**Formation energy and volume per atom of crystals of space group Imm2 that contain arsenic**

Calculated values of the formation energy and volume per atom for 7 crystals of space group Imm2 that contain arsenic are collected in the table. The calculations used PBEsol in VASP 6.6.1. Mean atomic masses come straight from the formula, not from the calculations.

```
crystal        formation energy (eV/atom)  volume per atom (Å³)  mean atomic mass (u)
Al3As2N                            −0.595                17.764                    41
Sc2Al2GaAs5                        −0.526                24.669                    59
Al2InAsP2                          −0.403                22.785                    51
In3AsP2                            −0.197                26.294                    80
Al4In4Bi4AsP3                      −0.057                28.573                    98
GaSb2As3                            0.006                23.363                    90
Ga2SbAs2P                           0.013                25.145                    74
```

Looking at the volume per atom column, the largest value belongs to Al4In4Bi4AsP3 (28.573 Å³) and the smallest to Al3As2N (17.764 Å³). In most cases, a crystal with a larger volume per atom also has a higher mean atomic mass. The tendency does not hold for Ga2SbAs2P and GaSb2As3: Ga2SbAs2P has the larger volume per atom, 25.145 Å³ against 23.363 Å³, but a lower mean atomic mass, 74 u against 90 u.